# Numerical experiment: surface energy and density of states near the Fermi level of films with (10-10) faces

Recorded below are the surface energy and density of states near the Fermi level of 8 films with (10-10) faces. Every value was calculated with PBE using Quantum ESPRESSO.

\begin{tabular}{lrrrr}
\hline
crystal & crystal structure & film & surface energy (J/m²) & DOS within 0.2 eV of the Fermi level (states/eV per atom) \\
\hline
VN(10-10) & NiAs type & 7.1 Å & 2.06 & 0.672 \\
TaN(10-10) & P-62m & 6.0 Å & 3.28 & 0.557 \\
LaY(10-10) & R-3m & 6.4 Å & 0.91 & 2.008 \\
SrMg2(10-10) & P6\_3/mmc & 5.6 Å & 0.54 & 0.887 \\
LiC6(10-10) & P6/mmm & 7.5 Å & 3.66 & 0.304 \\
SiC(10-10) & NiAs type & 9.9 Å & 2.99 & 0.416 \\
Zr2NbN3(10-10) & P-3m1 & 8.4 Å & 2.34 & 0.587 \\
Zr2HfN3(10-10) & P-3m1 & 5.6 Å & 2.45 & 0.487 \\
\hline
\end{tabular}

LaY(10-10) shows the highest density of states near the Fermi level in the table (2.008 states/eV per atom), LiC6(10-10) the lowest (0.304 states/eV per atom). Sorting the table by density of states near the Fermi level shows the surface energy decreasing for the most part. A departure from this is found for TaN(10-10) and SiC(10-10). Although the density of states near the Fermi level of TaN(10-10) is higher (0.557 states/eV per atom versus 0.416 states/eV per atom), its surface energy is higher (3.28 J/m² versus 2.99 J/m²).